Using SIESTA 5.4.2 at the PBE+D3(BJ) level, we obtained the mean nearest-neighbour distance and surface energy of 14 films that contain oxygen, as listed below.

```
crystal         crystal structure    film  mean nearest-neighbour distance (Å)  surface energy (J/m²)
Li2SO4(100)                P2_1/c   8.1 Å                                1.628                  0.486
KCaCO3F(11-20)              P-6m2  12.7 Å                                1.781                  0.691
MgSiO3(0001)                  R-3   9.2 Å                                1.823                  1.496
Li2O(110)            antifluorite   4.9 Å                                1.943                  1.626
RbAlO2(010)                Pna2_1   4.0 Å                                1.974                  1.394
ZnCdO2(11-20)                 R3m   8.4 Å                                2.001                  1.072
MgZnO2(10-10)                R-3m   3.5 Å                                2.008                  2.077
GaInO3(0001)                  R-3   9.4 Å                                2.014                  1.355
Ag2O(111)                   Pn-3m   8.3 Å                                2.087                  0.824
Ba2LaSbO6(010)               C2/m  12.1 Å                                2.199                  1.462
CaO(001)                rock salt   9.6 Å                                2.362                  1.112
La2O3(0001)                 P-3m1   5.9 Å                                2.434                  1.050
BaBiBrO2(100)                I4mm   4.1 Å                                2.472                  0.597
Ba2SO(11-20)                 R-3m   6.2 Å                                2.717                  0.951
```

The mean nearest-neighbour distance and the surface energy do not appear to be related in any systematic way here. ZnCdO2(11-20) and MgZnO2(10-10) have nearly the same mean nearest-neighbour distance (2.001 Å and 2.008 Å) but clearly different surface energies (1.072 J/m² and 2.077 J/m²). Of all entries, Ba2SO(11-20) has the largest mean nearest-neighbour distance (2.717 Å) and Li2SO4(100) the smallest (1.628 Å).